Electron affinity, ionisation energy and minimum direct gap of films with (001) faces that contain silicon

This table holds calculated electron affinity, ionisation energy and minimum direct gap for 6 films with (001) faces that contain silicon. The method was PBE, and the program was SIESTA. Before these calculations, all structures had been relaxed with PBEsol.

```
crystal        crystal structure              film  electron affinity (eV)  ionisation energy (eV)  minimum direct gap (eV)
KAgSiO3(001)                C2/c             5.0 Å                    1.53                     4.3                    2.825
Si3Ge2(001)                 C2/m  10.6 Å, H-capped                    3.60                     4.7                    1.134
SrCaSi(001)                 Pnma            18.0 Å                    1.01                     1.6                    0.581
Mg6SiGe2(001)               Immm            13.5 Å                    3.12                     3.6                    0.545
SiSn(001)                   Pmma  12.1 Å, H-capped                    3.94                     4.3                    0.349
NaSi2(001)                P4_132             6.4 Å                    3.68                     3.9                    0.231
```

A larger minimum direct gap tends to go with a smaller electron affinity, with some exceptions. An exception is KAgSiO3(001). Its minimum direct gap, 2.825 eV, is larger than that of SrCaSi(001), 0.581 eV, but its electron affinity, 1.53 eV, is larger than the 1.01 eV of SrCaSi(001). KAgSiO3(001) has the largest minimum direct gap in the table, 2.825 eV. The smallest belongs to NaSi2(001), with 0.231 eV.